**Density of states near the Fermi level and work function of films that contain copper**

Here we look at 7 films that contain copper. The table shows their density of states near the Fermi level and work function. We calculated these values with PW91, using SIESTA. Keep in mind how the structures were prepared. They were relaxed earlier with PBE.

| crystal | crystal structure | film | DOS within 0.2 eV of the Fermi level (states/eV per atom) | work function (eV) |
|---|---|---|---|---|
| Cu2AuSn(100) | Ama2 | 8.9 Å | 0.3 | 4.6 |
| CuAgAu2Sn2(100) | Immm | 4.1 Å | 0.3 | 4.0 |
| BaCoCuAs2(100) | I-4m2 | 8.3 Å | 0.7 | 3.5 |
| CuPt(11-20) | WC type | 6.8 Å | 0.6 | 4.6 |
| CuAuSn2(010) | Imm2 | 5.3 Å | 0.6 | 4.2 |
| Cu3Pd(111) | Cu3Au type | 8.6 Å | 0.3 | 4.8 |
| CuO(101) | P4_2/mmc | 7.7 Å | 0.7 | 5.6 |

Which crystal has the largest work function? The answer is CuO(101), with 5.6 eV. The smallest work function is found for BaCoCuAs2(100), with 3.5 eV. We looked for a connection between the density of states near the Fermi level and the work function. In this table, none is clearly visible.